Computed density of states near the Fermi level and Fermi velocity, crystals that contain carbon

For 10 crystals that contain carbon, the table gives the density of states near the Fermi level and Fermi velocity as calculated with PBE in FLEUR. We take the structures from an earlier relaxation with r2SCAN. We take the mean atomic mass from the formula, not from the calculations.

```
crystal  structure  DOS within 0.2 eV of the Fermi level (states/eV per atom)  mean atomic mass (u)  mean Fermi velocity (×10⁵ m/s)
Si3C           R3m                                                       0.18                 24.07                           6.564
TiNbC2        R-3m                                                       0.32                 41.20                           6.091
TiTaC2       P-6m2                                                       0.29                 63.21                           5.959
TiWSiC         R3m                                                       0.71                 67.95                           3.785
HfMoC2       P-4m2                                                       0.50                 74.62                           3.924
NbWC2         Pmm2                                                       0.62                 75.19                           3.631
TiWC          P3m1                                                       0.32                 81.24                           2.189
HfTaC2        R-3m                                                       0.28                 95.87                           7.428
TaWC2         Pmm2                                                       0.62                 97.20                           3.656
GeSnPbC       P3m1                                                       0.57                102.64                           5.904
```

The table shows a tendency for density of states near the Fermi level to fall where Fermi velocity rises. One departure is seen for TiWSiC, whose Fermi velocity of 3.785 ×10⁵ m/s is higher than the 2.189 ×10⁵ m/s of TiWC, while its density of states near the Fermi level of 0.71 states/eV per atom is higher than the 0.32 states/eV per atom of TiWC. HfTaC2 shows the highest Fermi velocity in the table, at 7.428 ×10⁵ m/s, while TiWC has the lowest, at 2.189 ×10⁵ m/s. The Fermi velocity of TiTaC2 (5.959 ×10⁵ m/s) is close to that of GeSnPbC (5.904 ×10⁵ m/s), while their densities of states near the Fermi level differ clearly: 0.29 states/eV per atom against 0.57 states/eV per atom. On average, the Fermi velocity comes to 3.315 ×10⁵ m/s for the 4 crystals that contain tungsten and to 5.978 ×10⁵ m/s for the rest.